Calculated values of lattice parameter a, maximum atomic spin moment, formation energy and band gap on the k-point mesh for 7 crystals of space group P6_3cm follow. Method: PBE+U. Program: VASP. A gap below 0.1 eV counts as zero.

| crystal | a (Å) | max. spin moment of an atom (μB) | formation energy (eV/atom) | gap on the k-point mesh (eV) |
|---|---|---|---|---|
| La2LuCr3O9 | 6.27 | 2.9 | −3.00 | 1.3 |
| CrCu8O6 | 6.16 | 3.4 | −0.69 | 0.0 |
| Na2Li6CrO6 | 6.01 | 2.0 | −2.02 | 2.4 |
| VAg8O6 | 5.60 | 0.0 | −0.69 | 0.0 |
| Li5CrAg3O6 | 5.65 | 2.0 | −1.57 | 1.1 |
| Mn3Cr2InO9 | 5.83 | 3.9 | −2.05 | 0.0 |
| Gd2GaTc | 8.02 | 7.0 | −0.18 | 0.0 |

Gd2GaTc has the largest lattice parameter a in the table (8.02 Å), and VAg8O6 has the smallest lattice parameter a (5.60 Å). Where the maximum atomic spin moment is larger, the lattice parameter a is usually larger too. Mn3Cr2InO9 has a larger maximum atomic spin moment than La2LuCr3O9 (3.9 μB against 2.9 μB). Its lattice parameter a is nevertheless smaller: 5.83 Å against 6.27 Å.

Calculations of this kind say nothing about synthesis. Some of the crystals listed exist only on paper.